Listed here are 8 films with (001) faces that contain oxygen with their ionisation energy, minimum direct gap and electron affinity, calculated at the TPSS level using VASP 6.6.1. The geometry of each crystal comes from a prior relaxation with r2SCAN.

```
crystal	crystal structure	film	ionisation energy (eV)	minimum direct gap (eV)	electron affinity (eV)
TaNO(001)	P2_1/c	7.7 Å	6.829	2.1	4.78
HfSnO4(001)	P2_1/m	13.6 Å	6.618	2.4	4.23
SiO2(001)	C2/c	3.4 Å	8.436	5.2	3.30
NaSbO2(001)	C2/c	10.9 Å	4.725	1.8	2.94
CsReO4(001)	I4_1/amd	7.3 Å	7.273	4.5	2.81
SrZrO3(001)	Pnma	8.6 Å	5.728	3.7	2.04
HfO2(001)	rutile	8.0 Å	5.154	3.5	1.70
BeO(001)	P4_2/mnm	8.1 Å	6.984	5.7	1.33
```

The minimum direct gap is largest for BeO(001) and smallest for NaSbO2(001), with values of 5.7 eV and 1.8 eV. The table shows a general trend of larger minimum direct gaps in crystals with higher ionisation energies. The tendency does not hold for TaNO(001) and SrZrO3(001). The ionisation energy is 6.829 eV for TaNO(001) and 5.728 eV for SrZrO3(001), so it is higher for TaNO(001), whereas the minimum direct gap of TaNO(001) (2.1 eV) is smaller than that of SrZrO3(001) (3.7 eV).